Computed effective electron mass and volume per atom for a set of crystals that contain germanium

The effective electron mass and volume per atom in this table belong to 14 crystals that contain germanium and result from calculations with PBEsol in GPAW 26.7.0. The mean atomic mass is not a result of the calculations. It follows directly from the formula.

```json
[
  {"crystal": "GeC3O8 (C2)", "electron mass (mₑ)": 0.9, "mean atomic mass (u)": 19.7, "volume per atom (Å³)": 8.85},
  {"crystal": "SiGeCO6 (P2)", "electron mass (mₑ)": 0.7, "mean atomic mass (u)": 23.2, "volume per atom (Å³)": 12.33},
  {"crystal": "ZrSi2GeO8 (C2/m)", "electron mass (mₑ)": 0.8, "mean atomic mass (u)": 29.0, "volume per atom (Å³)": 9.46},
  {"crystal": "Si3Ge3N8 (C2)", "electron mass (mₑ)": 0.4, "mean atomic mass (u)": 29.6, "volume per atom (Å³)": 10.54},
  {"crystal": "Zn4SiGeO8 (I-4)", "electron mass (mₑ)": 0.3, "mean atomic mass (u)": 35.0, "volume per atom (Å³)": 11.75},
  {"crystal": "Ge2N2O (Imm2)", "electron mass (mₑ)": 0.3, "mean atomic mass (u)": 37.9, "volume per atom (Å³)": 13.92},
  {"crystal": "SiGeSnN4 (Pm)", "electron mass (mₑ)": 0.3, "mean atomic mass (u)": 39.4, "volume per atom (Å³)": 12.95},
  {"crystal": "MgGeP2 (I-42d)", "electron mass (mₑ)": 0.4, "mean atomic mass (u)": 39.7, "volume per atom (Å³)": 22.02},
  {"crystal": "Mg2Ge2SeC2S (Fmm2)", "electron mass (mₑ)": 0.4, "mean atomic mass (u)": 41.1, "volume per atom (Å³)": 17.39},
  {"crystal": "Hf2Si3GeN8 (Pm)", "electron mass (mₑ)": 0.5, "mean atomic mass (u)": 44.7, "volume per atom (Å³)": 12.63},
  {"crystal": "ZrGeC2 (P3m1)", "electron mass (mₑ)": 0.5, "mean atomic mass (u)": 47.0, "volume per atom (Å³)": 14.11},
  {"crystal": "HfGe4SnO8 (P2/m)", "electron mass (mₑ)": 0.6, "mean atomic mass (u)": 51.1, "volume per atom (Å³)": 14.27},
  {"crystal": "GeSnS2 (Pm)", "electron mass (mₑ)": 0.2, "mean atomic mass (u)": 63.9, "volume per atom (Å³)": 21.16},
  {"crystal": "Ge2Se3S (C2)", "electron mass (mₑ)": 0.5, "mean atomic mass (u)": 69.0, "volume per atom (Å³)": 25.90}
]
```

Of all entries, Ge2Se3S shows the largest volume per atom (25.90 Å³) and GeC3O8 the smallest (8.85 Å³). Sort the table by mean atomic mass, and the volume per atom mostly increases along with it. ZrGeC2 does not fit this tendency: its mean atomic mass is higher than that of MgGeP2 (47.0 u against 39.7 u), yet its volume per atom is smaller, 14.11 Å³ against 22.02 Å³.